Below are 11 films that contain iron. For each, the table gives maximum atomic spin moment and density of states near the Fermi level as calculated with PBE in FLEUR MaX-R8.1.

```
crystal          crystal structure                     film  max. spin moment of an atom (μB)  DOS within 0.2 eV of the Fermi level (states/eV per atom)
LiFeAs(100)                      –   8 Å, Li at the surface                               2.1                                                      0.630
LiCdFe2As2(100)                  –   8 Å, Cd at the surface                               2.1                                                      0.672
BeFeNi2(110)                P4/mmm                    7.2 Å                               2.9                                                      0.767
FeCoPt(0001)                     –  12 Å, Pt at the surface                               2.7                                                      0.789
FeAgAu2(101)                     –  10 Å, Fe at the surface                               3.2                                                      0.824
FePd3(111)              Cu3Au type                    6.7 Å                               3.4                                                      0.923
Fe2CoAu(110)                  Pmmm                    8.7 Å                               2.8                                                      0.971
FeNi3(100)                  I4/mmm                    7.1 Å                               3.0                                                      1.159
Fe4Ni(001)                       –   7 Å, Fe at the surface                               2.9                                                      1.305
Fe2NiW2(001)                     –    7 Å, W at the surface                               1.8                                                      1.498
FeRu(110)                        –   8 Å, Ru at the surface                               2.9                                                      1.502
```

Maximum atomic spin moment says little about density of states near the Fermi level in this set. No clear pattern shows. The largest maximum atomic spin moment is that of FePd3(111), at 3.4 μB. The smallest maximum atomic spin moment is that of Fe2NiW2(001), at 1.8 μB.